For 11 crystals of four elements, the table gives the volume per atom, shear modulus and band gap as calculated in VASP at the PBE level.

| crystal | volume per atom (Å³) | shear modulus (GPa) | band gap (eV) |
|---|---|---|---|
| Ga2In2AsP3 (Cmm2) | 24.26 | 37 | 0.4 |
| Mg2CdSbCl3 (P4/mmm) | 25.38 | 23 | 0.0 |
| Zn2Cd2SeS3 (P3m1) | 23.96 | 22 | 1.1 |
| Zr2Rh2BiSb (R3m) | 21.68 | 57 | 1.1 |
| SrCaHf2O6 (Cmmm) | 13.57 | 98 | 3.7 |
| HgSiBiN (P3m1) | 23.76 | 15 | 0.0 |
| ScAl2GaN4 (P4mm) | 9.67 | 158 | 0.8 |
| MgZnSnO4 (Imma) | 11.84 | 56 | 0.8 |
| NbCu3SeS3 (R3m) | 21.79 | 24 | 1.6 |
| Mg2ZnCdTe4 (Pm) | 33.64 | 14 | 1.4 |
| Sc2AlInN4 (Pmmm) | 11.22 | 134 | 0.9 |

Of all entries, ScAl2GaN4 has the highest shear modulus (158 GPa) and Mg2ZnCdTe4 the lowest shear modulus (14 GPa). Compared pair by pair, the crystal whose volume per atom is larger usually has the lower shear modulus.

Ga2In2AsP3 and HgSiBiN go against this tendency. Ga2In2AsP3 has the larger volume per atom (24.26 Å³ against 23.76 Å³), yet its shear modulus is higher: 37 GPa against 15 GPa. The mean shear modulus is 102 GPa among the 3 crystals that contain nitrogen and 41 GPa among the rest.

These results say nothing about whether each crystal can actually be made, and some are known only from calculations.